# Calculated change in volume per atom and distance to the site's neighbours of point defects in crystals that contain vanadium

This table gives the change in volume per atom and distance to the site's neighbours of 9 point defects in crystals that contain vanadium as calculated with MACE-MPA-0 in MACE.

```
crystal    crystal structure                                             defect  change in volume (%)  mean distance to neighbours (Å)
VCo2Sn               Heusler                         Bi-doped, cell of 32 atoms                   1.5                            2.648
VTl3Se4                I-43m                          I-doped, cell of 32 atoms                   3.5                            2.630
V3B2                  P4/mbm                         Ti-doped, cell of 30 atoms                   0.7                            2.319
TaV2                I4_1/amd  6.25% Hf, −1.5% biaxial strain in the (001) plane                   1.6                            2.581
VO2                   rutile                                           12.5% Cr                  −0.5                            2.004
VWN2                   P-6m2                                           11.1% Co                  −0.4                            2.114
Hf2Ta2VC5                R3m                                            6.67% N                  −0.4                            2.286
TiVGe4                  F222                         Nb-doped, cell of 36 atoms                   0.9                            2.792
V2AlO4              I4_1/amd                         Nb-doped, cell of 28 atoms                   1.3                            2.134
```

The largest distance to the site's neighbours in this set belongs to Nb-doped TiVGe4 (2.792 Å) and the smallest to VO2 with 12.5% Cr (2.004 Å). The change in volume per atom and the distance to the site's neighbours move mostly in the same direction: a larger change in volume per atom usually goes with a larger distance to the site's neighbours. The tendency does not hold for TaV2 with 6.25% Hf compared with Nb-doped TiVGe4. With 1.6 % its change in volume per atom is larger than the 0.9 % of Nb-doped TiVGe4, while its distance to the site's neighbours of 2.581 Å is smaller than 2.792 Å.